Below, defect formation energy and density of states near the Fermi level for 7 point defects in crystals that contain molybdenum. All of it was calculated in GPAW 26.7.0 at the r2SCAN level.

| crystal | crystal structure | defect | defect formation energy (eV) | DOS within 0.4 eV of the Fermi level (states/eV per atom) |
|---|---|---|---|---|
| W5Mo2C7 | Cm | W vacancy (site 4 of 5), cell of 41 atoms | 5.8 | 0.2 |
| ZrMo2 | cubic Laves | Mo-on-Zr antisite, cell of 24 atoms | 1.9 | 0.6 |
| W2MoN3 | P-6m2 | N vacancy (next to 3 Mo and 3 W), cell of 23 atoms | 0.3 | 0.4 |
| Pt2Mo | Immm | Pt-on-Mo antisite, cell of 27 atoms | -0.1 | 0.7 |
| AlWMo2 | Heusler | Al-on-Mo antisite, cell of 32 atoms | -0.3 | 0.8 |
| W2MoSi5Ge | Cm | Mo-on-W antisite (next to 3 Ge and 7 Si), cell of 27 atoms | -0.5 | 0.1 |
| TiMoN | P3m1 | Ti-on-Mo antisite, cell of 27 atoms | -1.8 | 0.5 |

There is no clear pattern between density of states near the Fermi level and defect formation energy across these crystals. The W vacancy in W5Mo2C7 has the highest defect formation energy in the table, 5.8 eV, while the Ti-on-Mo antisite in TiMoN has the lowest, -1.8 eV.